## Calculated minimum direct gap and effective hole mass of crystals that contain aluminium

The table lists the minimum direct gap and effective hole mass of 12 crystals that contain aluminium, calculated with LAK in VASP 6.6.1. These calculations used structures relaxed in advance with PBEsol. The mean atomic mass given in the table derives from the formula alone.

| crystal | minimum direct gap (eV) | mean atomic mass (u) | hole mass (mₑ) |
|---|---|---|---|
| YAlO3 (cubic perovskite) | 4.15 | 32.8 | 0.8 |
| Sc2Al3In3O12 (R3) | 4.13 | 35.4 | 3.6 |
| AlGa2N3 (Imm2) | 3.38 | 34.7 | 0.5 |
| Al4Bi2O9 (Pbam) | 3.31 | 44.7 | 1.8 |
| AlGa2InO6 (P-3m1) | 3.21 | 37.7 | 2.1 |
| YAlGa2N4 (Pm) | 2.67 | 38.9 | 1.6 |
| Al2AsP (F-43m) | 2.15 | 40.0 | 0.3 |
| Al4InAs3P2 (R3m) | 2.03 | 50.9 | 0.3 |
| Sc5Al2N7 (C2/m) | 1.96 | 26.9 | 0.4 |
| Al3In2SbAs4 (R3m) | 1.19 | 73.2 | 0.2 |
| YSc2AlN4 (I4/mmm) | 0.97 | 32.7 | 0.4 |
| AlGa2Sb2As (Imm2) | 0.88 | 80.8 | 0.1 |

A larger effective hole mass tends to accompany a larger minimum direct gap, though not in every case. Although AlGa2InO6 has a larger effective hole mass than YAlO3 (2.1 mₑ and 0.8 mₑ), its minimum direct gap of 3.21 eV is smaller than the 4.15 eV of YAlO3.

In addition, YAlGa2N4 has a larger effective hole mass than AlGa2N3 (1.6 mₑ and 0.5 mₑ, respectively) but a smaller minimum direct gap (2.67 eV and 3.38 eV, respectively), which constitutes a further exception. The effective hole mass is largest for Sc2Al3In3O12, at 3.6 mₑ, and smallest for AlGa2Sb2As, at 0.1 mₑ. It cannot be inferred from these calculations that all of the crystals are obtainable in practice, and some have so far been proposed only theoretically.